Calculated Poisson's ratio and transverse speed of sound of crystals of space group Cmmm

We ran MACE-MPA-0 calculations in MACE for 10 crystals of space group Cmmm and report their Poisson's ratio and transverse speed of sound in the following table.

```
crystal,Poisson's ratio,transverse speed of sound (km/s)
TaNbW4,0.340,2.6
Sr3HfTa2O9,0.308,3.1
ZnFe5,0.322,3.0
GaFe5,0.309,3.1
GdCo4Ni,0.326,2.6
Fe4Co3Pt,0.334,2.8
TiNbS4,0.293,3.2
HfSiGe2O8,0.248,4.5
Fe2CoNi,0.335,2.6
Ba2SrZr2SnO9,0.285,3.5
```

Of all entries, TaNbW4 has the highest Poisson's ratio (0.340), while HfSiGe2O8 has the lowest (0.248). As a rule, the transverse speed of sound tends to be lower where the Poisson's ratio is higher. Compare Fe4Co3Pt and GdCo4Ni: Fe4Co3Pt has a higher Poisson's ratio, 0.334 against 0.326, and still its transverse speed of sound of 2.8 km/s is higher than the 2.6 km/s of GdCo4Ni. Splitting the table helps here: 3 crystals contain oxygen, with a mean Poisson's ratio of 0.280, while the other crystals average 0.323.

The calculations do not establish that all of these crystals can be made, and a few of them exist only on paper.